### Calculated change in volume per atom and distance to the site's neighbours of zirconium-doped crystals that contain phosphorus

Listed here are 6 zirconium-doped crystals that contain phosphorus with their change in volume per atom and distance to the site's neighbours. All values were calculated with PET-OMat-S in UPET 0.3.1.

| crystal | crystal structure | defect | change in volume (%) | mean distance to neighbours (Å) |
|---|---|---|---|---|
| YCuAsP | P4/nmm | Zr-doped, cell of 32 atoms | -1.37 | 2.97 |
| TaP | WC type | Zr-doped, −1.2% biaxial strain in the (0001) plane, cell of 36 atoms | 0.50 | 2.58 |
| Nb6AsP5 | Cm | Zr-doped, cell of 36 atoms | 0.74 | 2.63 |
| Nb2PC | P6_3/mmc | Zr-doped, cell of 32 atoms | 0.74 | 2.29 |
| Nb2AsP | Pc | Zr-doped, cell of 32 atoms | 0.83 | 2.64 |
| TaNb3P4 | C2 | Zr-doped, cell of 32 atoms | 0.86 | 2.60 |

Among these crystals, the largest change in volume per atom belongs to Zr-doped TaNb3P4, at 0.86 %, and the smallest to Zr-doped YCuAsP, at -1.37 %. The change in volume per atom and the distance to the site's neighbours show no clear relation in this table.